# Effective hole mass and minimum direct gap of crystals of three elements

The following table gives the effective hole mass and minimum direct gap of 6 crystals of three elements. The values are results of SCAN calculations carried out in GPAW 26.7.0. No relaxation was performed at this stage. The structures had already been relaxed with PBE. Mean atomic masses were obtained from the formulae rather than computed.

```
crystal,structure,hole mass (mₑ),minimum direct gap (eV),mean atomic mass (u)
Na2LiS3,Amm2,0.9,1.98,25
SrMg2Bi2,P-3m1,0.1,0.67,111
YCoO3,R3c,2.3,1.34,39
SiSnC2,P6_3mc,0.5,2.35,43
Ga3AlAs4,Pm,0.1,0.67,67
Al5GaN6,P31m,0.6,4.24,24
```

On the whole, the minimum direct gap is smaller where the mean atomic mass is higher. SiSnC2 and Na2LiS3 do not fit the pattern. With 43 u, SiSnC2 has a higher mean atomic mass than Na2LiS3 with 25 u, yet the minimum direct gap of SiSnC2 (2.35 eV) is larger than that of Na2LiS3 (1.98 eV).